Using LDA in CP2K, we computed the band gap, formation energy, volume per atom and density of 10 crystals of three elements. The table summarizes these results.

| crystal | structure | band gap (eV) | formation energy (eV/atom) | volume per atom (Å³) | density (g/cm³) |
|---|---|---|---|---|---|
| CdTiO3 | Imma | 1.925 | -2.517 | 10.74 | 6.44 |
| In2SbAs | I-42d | 0.000 | -0.154 | 30.55 | 5.79 |
| GaInSb2 | Ima2 | 0.000 | -0.111 | 30.74 | 5.78 |
| Cr3AlB4 | Pmmm | 0.000 | -0.509 | 8.27 | 5.68 |
| SiGe4Sn5 | Cm | 0.000 | 0.067 | 26.77 | 5.66 |
| In4AsP3 | I-42m | 0.272 | -0.216 | 25.55 | 5.09 |
| Al3GaSe6 | Cm | 1.066 | -0.748 | 21.42 | 4.84 |
| Al5In3As8 | Amm2 | 0.976 | -0.380 | 24.14 | 4.64 |
| SiGe5P8 | Pm | 0.000 | 0.214 | 21.64 | 3.50 |
| Si2CO6 | C222 | 7.381 | -2.309 | 11.28 | 2.69 |

We observe a positive trend between the formation energy and the volume per atom. Exceptions may occur. The trend does not hold for SiGe5P8 and In2SbAs. SiGe5P8 has a formation energy of 0.214 eV/atom, which is higher than the -0.154 eV/atom of In2SbAs. Its volume per atom of 21.64 Å³ is still smaller than the 30.55 Å³ of In2SbAs. Cr3AlB4 and Si2CO6 form one more exception. The higher formation energy belongs to Cr3AlB4 (-0.509 eV/atom, compared with -2.309 eV/atom for Si2CO6). The volume per atom of Cr3AlB4, at 8.27 Å³, is smaller than the 11.28 Å³ found for Si2CO6.